### Fermi velocity and net spin moment per atom for crystals that contain scandium

The table lists 10 crystals that contain scandium with their Fermi velocity and net spin moment per atom, calculated with PBE in FLEUR. The calculations used structures previously relaxed with PBEsol.

```
crystal   structure  mean Fermi velocity (×10⁵ m/s)  net moment per atom (μB)
ScCrH2         Pmmm                           3.268                      0.54
GdScTe2        R-3m                           3.041                      1.68
ScV       CsCl type                           2.800                      1.64
Sc2V          P-6m2                           2.638                      0.25
ScVCu2       P4/mmm                           2.627                      0.39
ScVHg          I4mm                           2.533                      0.23
ScMnCoMo       P4mm                           2.140                      0.28
ScVZn2       P4/mmm                           2.097                      0.40
ScVAs2         R-3m                           2.044                      0.41
DyScTe2        R-3m                           0.613                      1.08
```

The net spin moment per atom does not follow the Fermi velocity in any clear way here. The largest net spin moment per atom in the table is found for GdScTe2 (1.68 μB), the smallest for ScVHg (0.23 μB).